**Calculated band gaps for crystals of space group Cmmm that contain oxygen**

For 14 crystals of space group Cmmm that contain oxygen the table gives band gaps. The numbers were calculated with WC, run in GPAW. Structure relaxation was done first, with PBE, and the values here build on those structures. The mean atomic mass column comes from the formula alone, not from the calculations.

| crystal | mean atomic mass (u) | band gap (eV) |
|---|---|---|
| SiGe3O8 | 31 | 1.798 |
| ScNbO4 | 34 | 2.061 |
| Sc3TaO7 | 39 | 2.645 |
| GaCuO2 | 41 | 0.000 |
| NbRu3O8 | 44 | 0.000 |
| ScTaO4 | 48 | 2.487 |
| Y3TaO7 | 51 | 3.311 |
| TaRu3O8 | 51 | 0.000 |
| Ru3WO8 | 51 | 0.000 |
| IrRu3O8 | 52 | 0.000 |
| HfGeO4 | 53 | 1.391 |
| ZrHfO4 | 56 | 3.521 |
| HfTi2Pb3O9 | 69 | 2.072 |
| IrWO4 | 73 | 0.000 |

Compare ScNbO4 and HfTi2Pb3O9: the band gap is almost equal (2.061 eV against 2.072 eV), the mean atomic mass is not (34 u against 69 u). In this table, band gap and mean atomic mass show no clear relation. Averaged over the 4 crystals that contain ruthenium, the band gap is 0.000 eV, against 1.929 eV for the rest.